Listed below are 16 crystals of space group Imm2 together with their volume per atom, minimum optical phonon frequency and maximum zone-centre phonon frequency without LO shift. All values were calculated with PBEsol using the unnamed plane-wave code.

```json
[
  {"crystal": "AlB2PN2", "volume per atom (Å³)": 13.1, "min. optical phonon at Γ (cm⁻¹)": 113.1, "max. phonon at Γ, no LO shift (cm⁻¹)": 1246},
  {"crystal": "Ga2S3", "volume per atom (Å³)": 21.3, "min. optical phonon at Γ (cm⁻¹)": 77.5, "max. phonon at Γ, no LO shift (cm⁻¹)": 393},
  {"crystal": "Zn2CdO3", "volume per atom (Å³)": 13.0, "min. optical phonon at Γ (cm⁻¹)": 75.3, "max. phonon at Γ, no LO shift (cm⁻¹)": 528},
  {"crystal": "Cu2GeS3", "volume per atom (Å³)": 18.0, "min. optical phonon at Γ (cm⁻¹)": 68.2, "max. phonon at Γ, no LO shift (cm⁻¹)": 386},
  {"crystal": "Cu2GeSe3", "volume per atom (Å³)": 21.2, "min. optical phonon at Γ (cm⁻¹)": 51.7, "max. phonon at Γ, no LO shift (cm⁻¹)": 263},
  {"crystal": "AgSi2P3", "volume per atom (Å³)": 19.1, "min. optical phonon at Γ (cm⁻¹)": 50.6, "max. phonon at Γ, no LO shift (cm⁻¹)": 517},
  {"crystal": "AuSi2P3", "volume per atom (Å³)": 18.9, "min. optical phonon at Γ (cm⁻¹)": 46.7, "max. phonon at Γ, no LO shift (cm⁻¹)": 514},
  {"crystal": "Cu2GeTe3", "volume per atom (Å³)": 26.2, "min. optical phonon at Γ (cm⁻¹)": 46.1, "max. phonon at Γ, no LO shift (cm⁻¹)": 217},
  {"crystal": "Cu2SnTe3", "volume per atom (Å³)": 28.0, "min. optical phonon at Γ (cm⁻¹)": 45.4, "max. phonon at Γ, no LO shift (cm⁻¹)": 184},
  {"crystal": "GaIn2Bi3", "volume per atom (Å³)": 35.8, "min. optical phonon at Γ (cm⁻¹)": 25.2, "max. phonon at Γ, no LO shift (cm⁻¹)": 170},
  {"crystal": "Sc2GeTe3Se", "volume per atom (Å³)": 26.8, "min. optical phonon at Γ (cm⁻¹)": 23.3, "max. phonon at Γ, no LO shift (cm⁻¹)": 232},
  {"crystal": "Hg3SeS2", "volume per atom (Å³)": 26.5, "min. optical phonon at Γ (cm⁻¹)": 22.6, "max. phonon at Γ, no LO shift (cm⁻¹)": 272},
  {"crystal": "Be4SnSe4S", "volume per atom (Å³)": 19.1, "min. optical phonon at Γ (cm⁻¹)": -31.9, "max. phonon at Γ, no LO shift (cm⁻¹)": 589},
  {"crystal": "MgSn2Pb2Se5", "volume per atom (Å³)": 26.2, "min. optical phonon at Γ (cm⁻¹)": -34.0, "max. phonon at Γ, no LO shift (cm⁻¹)": 211},
  {"crystal": "Cu2SnO3", "volume per atom (Å³)": 12.8, "min. optical phonon at Γ (cm⁻¹)": -63.7, "max. phonon at Γ, no LO shift (cm⁻¹)": 560},
  {"crystal": "BaSrPb2O6", "volume per atom (Å³)": 15.2, "min. optical phonon at Γ (cm⁻¹)": -74.5, "max. phonon at Γ, no LO shift (cm⁻¹)": 592}
]
```

Crystals with a larger volume per atom tend to have a lower maximum zone-centre phonon frequency without LO shift. This does not hold for every pair. AgSi2P3 has a larger volume per atom than Cu2GeS3 (19.1 Å³ against 18.0 Å³), but a higher maximum zone-centre phonon frequency without LO shift (517 cm⁻¹ against 386 cm⁻¹). A mean maximum zone-centre phonon frequency without LO shift of 759 cm⁻¹ is found for the 3 crystals that contain phosphorus, compared with 354 cm⁻¹ for the rest.

Negative values in the phonon table stand for imaginary frequencies, which means that the structure is not stable in this form.